# Band gap and ionisation energy computed for films that contain zinc

We used SIESTA 5.4.2 with PBE to calculate the band gap and ionisation energy of 13 films that contain zinc, and the table summarizes what came out. The geometries used here come from earlier relaxations with PBEsol.

```
crystal	crystal structure	film	band gap (eV)	ionisation energy (eV)
ScZnAlO4(11-20)	R3m	6.4 Å	3.3	6.052
ZnS(11-20)	P6_3mc	5.7 Å	3.1	6.197
Mg2Zn2CdS5(11-20)	R3m	7.9 Å	2.8	6.091
ZnBe3O4(110)	Amm2	6.4 Å	2.7	6.073
Zn3Hg2SeS4(11-20)	R3m	4.0 Å	2.5	5.881
Zn5TeSe3S(010)	Imm2	4.0 Å	2.4	5.198
Zn2SeS(010)	Cm	5.8 Å	2.4	5.702
Zn4CdSe5(100)	I-4m2	6.1 Å	2.0	5.570
MgZnHgTe3(11-20)	P3m1	6.7 Å	1.8	5.159
Zn2HgTe2Se(11-20)	P3m1	6.4 Å	1.7	5.125
Mg2ZnCdO4(110)	P4mm	6.6 Å	1.4	4.679
NaScZn4N4(100)	P2/m	11.5 Å	1.0	3.246
ZnPtAs2(11-20)	R3m	4.0 Å	0.4	4.883
```

- The largest band gap in the table belongs to ScZnAlO4(11-20), at 3.3 eV, while ZnPtAs2(11-20) has the smallest, at 0.4 eV.
- There is a general tendency for the band gap to be larger where the ionisation energy is higher.
- A counterexample is Mg2Zn2CdS5(11-20), whose ionisation energy (6.091 eV) is higher than that of ScZnAlO4(11-20) (6.052 eV) but whose band gap (2.8 eV) is smaller than the value for ScZnAlO4(11-20) (3.3 eV).
- The 5 crystals that contain sulfur have a mean band gap of 2.6 eV, compared with 1.8 eV for the others.